## Calculated values: surface energy and mean nearest-neighbour distance of films that contain nitrogen

All values below are calculated results, not measurements: surface energy and mean nearest-neighbour distance of 9 films that contain nitrogen, obtained with MACE-MPA-0 using MACE 0.3.16.

| crystal | crystal structure | film | surface energy (J/m²) | mean nearest-neighbour distance (Å) |
|---|---|---|---|---|
| MgSiN2(110) | I-42d | 6.5 Å | 2.220 | 1.78 |
| Ti2CN(110) | P4/mmm | 4.2 Å | 2.094 | 2.10 |
| MoN(11-20) | WC type | 12.8 Å | 2.044 | 2.12 |
| WMoN2(100) | Imm2 | 5.7 Å | 2.042 | 2.05 |
| Ga3AlN4(010) | Cm | 4.7 Å | 1.761 | 1.87 |
| ZrV2N3(10-10) | P-3m1 | 5.2 Å | 1.689 | 1.94 |
| ZrN(001) | rock salt | 13.8 Å | 1.401 | 2.25 |
| ScInN2(110) | P4/mmm | 4.6 Å | 0.915 | 2.20 |
| In3AsPN(11-20) | P3m1 | 6.0 Å | 0.449 | 2.35 |

Sorting by surface energy roughly reverses the order by mean nearest-neighbour distance, with a higher surface energy usually meaning a smaller mean nearest-neighbour distance. The tendency breaks for Ti2CN(110) and Ga3AlN4(010). Although the surface energy of Ti2CN(110) (2.094 J/m²) is higher than that of Ga3AlN4(010) (1.761 J/m²), the mean nearest-neighbour distance of Ti2CN(110) (2.10 Å) is larger than that of Ga3AlN4(010) (1.87 Å). The surface energy of MgSiN2(110) is the highest in the set (2.220 J/m²), and that of In3AsPN(11-20) is the lowest (0.449 J/m²).